## Phonon-limited resistivity at 300 K, volume per atom and electron mean free path at 300 K of crystals of space group Im-3m that contain tungsten

The values in this table are phonon-limited resistivity at 300 K, volume per atom and electron mean free path at 300 K for 8 crystals of space group Im-3m that contain tungsten, calculated in the unnamed plane-wave code at the PBEsol level.

```json
[
  {"crystal": "Nb3W5", "resistivity from phonons at 300 K (μΩ cm)": 3.7, "volume per atom (Å³)": 16.27, "electron mean free path at 300 K (nm)": 23},
  {"crystal": "Ta3W5", "resistivity from phonons at 300 K (μΩ cm)": 3.7, "volume per atom (Å³)": 16.27, "electron mean free path at 300 K (nm)": 24},
  {"crystal": "TaW7", "resistivity from phonons at 300 K (μΩ cm)": 4.2, "volume per atom (Å³)": 15.88, "electron mean free path at 300 K (nm)": 23},
  {"crystal": "NbW7", "resistivity from phonons at 300 K (μΩ cm)": 4.3, "volume per atom (Å³)": 15.86, "electron mean free path at 300 K (nm)": 22},
  {"crystal": "TiW7", "resistivity from phonons at 300 K (μΩ cm)": 5.3, "volume per atom (Å³)": 15.60, "electron mean free path at 300 K (nm)": 24},
  {"crystal": "Ti3W5", "resistivity from phonons at 300 K (μΩ cm)": 15.9, "volume per atom (Å³)": 15.49, "electron mean free path at 300 K (nm)": 4},
  {"crystal": "W3Mo5", "resistivity from phonons at 300 K (μΩ cm)": 5.8, "volume per atom (Å³)": 15.46, "electron mean free path at 300 K (nm)": 14},
  {"crystal": "V3W5", "resistivity from phonons at 300 K (μΩ cm)": 4.3, "volume per atom (Å³)": 14.59, "electron mean free path at 300 K (nm)": 19}
]
```

On the whole, the volume per atom goes down as the phonon-limited resistivity at 300 K goes up: where the phonon-limited resistivity at 300 K is higher, the volume per atom is usually smaller. An example that does not fit is Ti3W5 against V3W5: 15.9 μΩ cm against 4.3 μΩ cm in phonon-limited resistivity at 300 K, but 15.49 Å³ against 14.59 Å³ in volume per atom, so the volume per atom of Ti3W5 is larger.